Calculated density, volume per atom and formation energy for crystals that contain ruthenium

With r2SCAN in VASP, we calculate the density, volume per atom and formation energy of 15 crystals that contain ruthenium and list them below. The formula gives the mean atomic mass directly, independent of the calculations.

| crystal | structure | density (g/cm³) | mean atomic mass (u) | volume per atom (Å³) | formation energy (eV/atom) |
|---|---|---|---|---|---|
| Ba2ScRuO6 | Fm-3m | 6.3 | 51.7 | 13.544 | -2.807 |
| LaTiRuSnO6 | F-43m | 6.9 | 50.3 | 12.173 | -2.393 |
| CaRuO3 | P6_3/mmc | 5.3 | 37.8 | 11.894 | -1.923 |
| Ru3WO8 | Pmmm | 7.9 | 51.3 | 10.722 | -1.444 |
| IrRu2MoO8 | Pm | 8.0 | 51.5 | 10.745 | -1.386 |
| Al7NiPt2Ru4 | P4mm | 9.3 | 74.4 | 13.328 | -0.861 |
| Al5Ni3CuRu | P4mm | 6.4 | 47.6 | 12.317 | -0.631 |
| PdRuSi2 | Pmn2_1 | 7.8 | 65.9 | 13.973 | -0.622 |
| ScRu | CsCl type | 7.4 | 73.0 | 16.375 | -0.575 |
| Ni3RuSi4 | R3 | 7.0 | 48.7 | 11.552 | -0.497 |
| Ru4Si3C | R3 | 8.3 | 62.6 | 12.557 | -0.222 |
| TaCo3Ru3W | P4mm | 13.5 | 105.6 | 12.997 | -0.011 |
| RuW7 | Im-3m | 18.6 | 173.5 | 15.471 | 0.093 |
| Ru5Mo3 | R32 | 11.3 | 99.2 | 14.594 | 0.121 |
| RuSi | zinc blende | 5.8 | 64.6 | 18.456 | 0.265 |

- The volume per atom is largest for RuSi and smallest for Ru3WO8: 18.456 Å³ against 10.722 Å³.
- The volume per atom and the mean atomic mass mostly go up together in this table.
- RuSi and TaCo3Ru3W break the tendency. The volume per atom is larger for RuSi (18.456 Å³, against 12.997 Å³), while the mean atomic mass is lower for RuSi (64.6 u, against 105.6 u).
- On average, the volume per atom is 11.816 Å³ for the 5 crystals that contain oxygen and 14.162 Å³ for the others.